**Table of mean nearest-neighbour distance, surface energy, minimum direct gap and electron affinity for films with (110) faces**

Calculations with RPBE in SIESTA were carried out for 8 films with (110) faces, and the resulting mean nearest-neighbour distance, surface energy, minimum direct gap and electron affinity are collected in the table.

```
crystal        crystal structure    film  mean nearest-neighbour distance (Å)  surface energy (J/m²)  minimum direct gap (eV)  electron affinity (eV)
ZrSiO4(110)             I4_1/amd   9.4 Å                                 1.74                  1.021                     4.21                     3.5
SiGeO4(110)               I4_1md   8.6 Å                                 1.79                  0.626                     2.40                     5.8
AlN(110)             zinc blende   7.8 Å                                 1.86                  2.279                     2.56                     3.0
TiO2(110)                 rutile   9.9 Å                                 1.91                  0.598                     1.30                     5.7
LuN(110)               rock salt  10.1 Å                                 2.26                  2.362                     0.81                     2.0
BSb(110)             zinc blende   7.4 Å                                 2.27                  1.052                     1.11                     4.3
KNaAu2(110)               P4/mmm   5.3 Å                                 3.15                  0.256                     0.36                     2.6
Sn4PbTe5(110)             I4/mmm   9.7 Å                                 3.19                  0.135                     0.56                     3.7
```

Of all entries, ZrSiO4(110) has the largest minimum direct gap, at 4.21 eV, while KNaAu2(110) has the smallest minimum direct gap, at 0.36 eV. Where a crystal has a larger mean nearest-neighbour distance than another, its minimum direct gap is in most cases smaller. An exception is found for AlN(110) and SiGeO4(110): AlN(110) has the larger mean nearest-neighbour distance of the two (1.86 Å against 1.79 Å), yet its minimum direct gap is larger (2.56 eV against 2.40 eV).